Computed density and volume per atom for crystals that contain caesium

We calculated the density and volume per atom of 9 crystals that contain caesium. The calculations used PET-MAD-S 1.6 and were run in UPET. The mean atomic mass column is not computed. It is fixed by the chemical formula.

\begin{tabular}{lrrrr}
\hline
crystal & structure & density (g/cm³) & volume per atom (Å³) & mean atomic mass (u) \\
\hline
CsSrF3 & R-3c & 4.3 & 21.52 & 56 \\
Cs2Se3 & Cmc2\_1 & 4.3 & 38.90 & 101 \\
Cs3BiSbBr9 & P3m1 & 4.4 & 39.13 & 103 \\
Cs2O & Pnnm & 4.8 & 32.31 & 94 \\
Cs2CuBiBr6 & P4/mmm & 4.9 & 34.84 & 102 \\
CsW3Cl9 & P-3 & 4.9 & 26.14 & 77 \\
CsLaZnTe3 & Cmcm & 5.0 & 39.46 & 120 \\
Cs2PtI6 & Fm-3m & 5.3 & 42.39 & 136 \\
CsBi & P2\_1/c & 5.7 & 49.91 & 171 \\
\hline
\end{tabular}

Of all crystals in the table, CsBi has the largest volume per atom and CsSrF3 the smallest. As a tendency, the volume per atom is larger in crystals whose mean atomic mass is higher. An exception to the trend: Cs2CuBiBr6 has a higher mean atomic mass than Cs2Se3 (102 u against 101 u), but a smaller volume per atom (34.84 Å³ against 38.90 Å³). The 3 crystals that contain bismuth have a mean volume per atom of 41.29 Å³. The others have a mean of 33.45 Å³.

Calculations of this kind do not tell us whether each crystal can be made. Some of them exist only on paper.